### Data memo: maximum atomic spin moment and density of states near the Fermi level of point defects in crystals that contain oxygen

Scope: 8 point defects in crystals that contain oxygen. Quantities: maximum atomic spin moment and density of states near the Fermi level. Method: r2SCAN, run in VASP.

| crystal | crystal structure | defect | max. spin moment of an atom (μB) | DOS within 0.4 eV of the Fermi level (states/eV per atom) |
|---|---|---|---|---|
| Ba3FeBi2O9 | P-3m1 | O vacancy (next to 2 Bi), cell of 29 atoms | 3.66 | 0.11 |
| FeCo2O4 | Imma | 25% Mn | 4.38 | 0.24 |
| CaMn2Si4O12 | C2 | O vacancy (site 3 of 6), cell of 37 atoms | 4.29 | 0.05 |
| VPbO3 | P4mm | 4.17% N | 1.00 | 0.10 |
| LiNiP2O7 | C2 | Li-on-P antisite, cell of 33 atoms | 1.00 | 0.11 |
| BaYCo2O5 | P4/mmm | Ba vacancy, cell of 35 atoms | 2.68 | 0.42 |
| VO2 | P4_2/mnm | Lu-doped, cell of 24 atoms | 1.09 | 0.37 |
| LaNiO3 | R-3c | Y-doped, cell of 40 atoms | 1.02 | 0.12 |

The maximum atomic spin moment does not follow the density of states near the Fermi level in any clear way here.